## Maximum atomic spin moment and maximum gap near the Fermi level of point defects in crystals that contain oxygen from calculation

Listed below are 7 point defects in crystals that contain oxygen with their maximum atomic spin moment and maximum gap near the Fermi level, all calculated with vdW-DF2 in SIESTA. Relaxation of the structures had been done with PBEsol ahead of these runs.

```
crystal     crystal structure                                      defect  max. spin moment of an atom (μB)  max. gap near the Fermi level (eV)
GaAgO2                   R-3m            O interstitial, cell of 29 atoms                             0.674                               0.246
Mg2SiGeO6                  R3  Mg vacancy (site 2 of 2), cell of 39 atoms                             0.310                               4.395
Ba3SrNb2O9              P-3m1                   N-doped, cell of 30 atoms                             0.672                               1.411
BaZrO3       cubic perovskite                                     8.33% N                             0.724                               2.378
SiGeN2O                    Cm                   P-doped, cell of 30 atoms                             0.676                               1.610
LaTa3O9                  C2/m                   N-doped, cell of 26 atoms                             0.718                               1.563
ZrHf2TiO8                  Pm  Hf vacancy (site 1 of 2), cell of 23 atoms                             0.860                               1.407
```

Among all entries, the Mg vacancy in Mg2SiGeO6 shows the largest maximum gap near the Fermi level (4.395 eV) and the O interstitial in GaAgO2 the smallest (0.246 eV). Here, maximum atomic spin moment and maximum gap near the Fermi level show no consistent connection.